## Crystals that contain aluminium and their calculated mean nearest-neighbour distance and maximum zone-centre phonon frequency without LO shift

The table below lists the mean nearest-neighbour distance and maximum zone-centre phonon frequency without LO shift of 13 crystals that contain aluminium, all calculated with SevenNet-0+D3(BJ) in SevenNet.

| crystal | structure | mean nearest-neighbour distance (Å) | max. phonon at Γ, no LO shift (cm⁻¹) |
|---|---|---|---|
| Al2GaSb3 | P3m1 | 2.66 | 290.59 |
| Al2GaInSe6 | R3 | 2.54 | 309.46 |
| Al4Sb3P | P-4m2 | 2.55 | 362.46 |
| Al3As2P | I-4m2 | 2.41 | 406.37 |
| Al3Ga5Se6S2 | P3m1 | 2.43 | 479.08 |
| VCr2AlO6 | R3 | 1.94 | 630.92 |
| YAlInN3 | I4mm | 2.11 | 632.18 |
| ScAlGaInO6 | R3 | 1.97 | 656.38 |
| GdAlO3 | P3m1 | 2.00 | 725.18 |
| Al2CO | P-6m2 | 1.99 | 758.75 |
| SrZrAl2O6 | R32 | 1.96 | 803.86 |
| Al4SiSnO10 | Amm2 | 1.83 | 907.44 |
| Al2GaB3N6 | Cm | 1.66 | 1020.17 |

The largest mean nearest-neighbour distance in the table belongs to Al2GaSb3 (2.66 Å), the smallest to Al2GaB3N6 (1.66 Å). The maximum zone-centre phonon frequency without LO shift and the mean nearest-neighbour distance run roughly against each other: a higher maximum zone-centre phonon frequency without LO shift usually comes with a smaller mean nearest-neighbour distance. An exception is found in GdAlO3 and VCr2AlO6, where the crystal with the higher maximum zone-centre phonon frequency without LO shift, GdAlO3 (725.18 cm⁻¹ against 630.92 cm⁻¹), has the larger mean nearest-neighbour distance, 2.00 Å against 1.94 Å.